In this experiment 10 crystals of space group P-4m2 were calculated with rVV10 in VASP, and their formation energy, volume per atom and lattice parameter c are set out below. The mean atomic mass is fixed by the composition and is not an outcome of the calculations.

```
crystal   formation energy (eV/atom)  mean atomic mass (u)  volume per atom (Å³)  c (Å)
SiGe2Sn                       0.0784                 73.01                 26.17  5.976
ZnCoTe2                      −0.0058                 94.88                 26.11  6.091
HfSiGe2                       0.3789                 87.96                 25.84  6.248
TaSiGe2                       0.6629                 88.57                 24.50  6.136
CdCoSe2                      −0.0090                 82.32                 24.43  5.179
ZnCoSe2                      −0.1931                 70.56                 21.88  5.389
TaW7                          0.0669                183.48                 17.01  5.144
NbW7                          0.0773                172.47                 16.99  5.130
RuW7                          0.1484                173.49                 16.52  5.108
ZrHfN2F2                     −2.4980                 55.95                 11.79  5.212
```

Of the crystals in the table, HfSiGe2 has the largest lattice parameter c, at 6.248 Å, and RuW7 the smallest, at 5.108 Å. On the whole, the volume per atom is larger where the lattice parameter c is larger. A departure from this is found for HfSiGe2 and SiGe2Sn. Although the lattice parameter c of HfSiGe2 is larger (6.248 Å versus 5.976 Å), its volume per atom is smaller (25.84 Å³ versus 26.17 Å³). CdCoSe2 and ZrHfN2F2 have almost the same lattice parameter c (5.179 Å and 5.212 Å) but a clearly different volume per atom (24.43 Å³ and 11.79 Å³). The 3 crystals that contain germanium have a mean lattice parameter c of 6.120 Å, the remainder one of 5.322 Å.